We calculate the formation energy and band gap of 11 crystals that contain sulfur with LDA in GPAW, and the table below gives the results. The column of mean atomic masses needs no calculation, since the formula fixes it.

```
crystal            formation energy (eV/atom)  mean atomic mass (u)  band gap (eV)
ReTeS (P6_3mc)                          -0.16                115.29            0.0
SnS (zinc blende)                       -0.16                 75.38            0.0
GaS (zinc blende)                       -0.25                 50.89            0.0
SnPbTeS (Pmm2)                          -0.36                121.39            0.0
CdPbS2 (R3m)                            -0.48                 95.93            1.0
NbIrS (Pmn2_1)                          -0.53                105.73            0.4
Zn5CdTe3S3 (P3m1)                       -0.54                 76.52            0.0
MgGeS3 (R-3)                            -0.80                 38.62            0.7
Zn5Cd3S8 (Pm)                           -0.81                 57.54            1.5
Zn2Al2S5 (P-3m1)                        -0.93                 38.34            0.2
K2Li2SeS (Imma)                         -1.32                 33.85            2.9
```

Averaged over the 3 crystals that contain tellurium, the band gap is 0.0 eV, against 0.8 eV for the remaining crystals. In most cases, a larger band gap goes with a lower formation energy. CdPbS2 and Zn2Al2S5 go against this tendency. The band gap of CdPbS2 is larger (1.0 eV against 0.2 eV), yet its formation energy is higher (-0.48 eV/atom against -0.93 eV/atom).